### Crystals that contain nitrogen: minimum direct gaps

We ran SCAN in VASP 6.6.1 on 16 crystals that contain nitrogen. What came out is the minimum direct gaps you see in the table. The structures weren't relaxed with the same method. That was done beforehand with PBEsol. Everything is calculated except the mean atomic mass. That one you read off the formula.

```
crystal           minimum direct gap (eV)  mean atomic mass (u)
Y3InN4 (P4/mmm)                     0.899                  54.7
ScAlB2N4 (R3m)                      3.044                  18.7
Sc3InN4 (Pmm2)                      1.831                  38.2
ScIn2N3 (P-3m1)                     1.647                  52.8
GaIn3N4 (P6_3mc)                    0.371                  58.8
InAlN2 (Cm)                         1.597                  42.5
GaInN2 (R3m)                        0.479                  53.1
Sc4GaN5 (R3m)                       2.864                  32.0
Ge2SiN4 (Cc)                        3.181                  32.8
GaIn2N3 (P-3m1)                     1.034                  56.9
Si3N2O3 (Cmc2_1)                    3.850                  20.0
Sc6InN7 (R-3m)                      1.547                  34.5
ScAlN2 (P4/mmm)                     1.102                  25.0
Al3In2P4N (Cm)                      1.132                  44.8
Ca3SbN (Pm-3m)                      0.614                  51.2
Sc2AlIn2N5 (R3m)                    2.698                  41.7
```

The mean atomic mass and the minimum direct gap mostly pull in opposite directions. The crystals with the higher mean atomic mass tend to have the smaller minimum direct gap. The trend isn't perfect. Compare Sc2AlIn2N5 with ScAlN2. Mean atomic mass: 41.7 u and 25.0 u. Minimum direct gap: 2.698 eV and 1.102 eV. So Sc2AlIn2N5 has the higher mean atomic mass, but its minimum direct gap is larger.